# Calculated band gaps of crystals of two elements

We calculated the band gaps of 8 crystals of two elements with HSE06, using the unnamed plane-wave code, and collect the results in the table below. The geometries underlying these results were relaxed with PBE in a preceding step. The mean atomic mass is determined by the composition and is therefore not an outcome of the calculations.

```
crystal    structure  mean atomic mass (u)  band gap (eV)
ZrO2        P4_2/nmc                    41          5.665
CaO2          I4/mmm                    24          4.979
BaO        rock salt                    77          3.372
ZnO        rock salt                    41          2.452
SnO2          rutile                    50          2.375
HgSe          P3_221                   140          1.948
GaSb     zinc blende                    96          0.466
ZrTe         WC type                   109          0.000
```

For the majority of entries, a crystal whose mean atomic mass is higher than that of another has a smaller band gap. Comparing ZrO2 and CaO2 shows a deviation from this behaviour, since ZrO2 combines a higher mean atomic mass (41 u against 24 u) with a band gap that is larger (5.665 eV against 4.979 eV).